**Minimum direct gap, effective hole mass and effective electron mass of crystals that contain selenium**

Unnamed-code calculations with HISS supplied the minimum direct gap, effective hole mass and effective electron mass of the 6 crystals that contain selenium tabulated below. Structural relaxation preceded these calculations and was done with HSE06.

\begin{tabular}{lrrrr}
\hline
crystal & structure & minimum direct gap (eV) & hole mass (mₑ) & electron mass (mₑ) \\
\hline
SiSe2 & C222\_1 & 3.31 & 2.60 & 0.923 \\
Zn2Cd2SeS3 & R3m & 2.62 & 0.41 & 0.182 \\
Ba2HfSe4 & I4/mmm & 1.72 & 0.70 & 0.247 \\
Cd3Hg2SeS4 & I-4m2 & 1.38 & 0.35 & 0.132 \\
ZnInAsSe & R3m & 1.30 & 0.18 & 0.091 \\
CdHg2Se2S & Cmc2\_1 & 0.97 & 0.21 & 0.079 \\
\hline
\end{tabular}

Crystals with a larger effective electron mass tend to have a larger effective hole mass as well. Against the trend, ZnInAsSe combines a larger effective electron mass than CdHg2Se2S (0.091 mₑ versus 0.079 mₑ) with a smaller effective hole mass (0.18 mₑ versus 0.21 mₑ).

A mean effective hole mass of 0.32 mₑ holds for the 3 crystals that contain sulfur. For the remaining crystals it is 1.16 mₑ. The effective hole mass ranges from 0.18 mₑ for ZnInAsSe to 2.60 mₑ for SiSe2.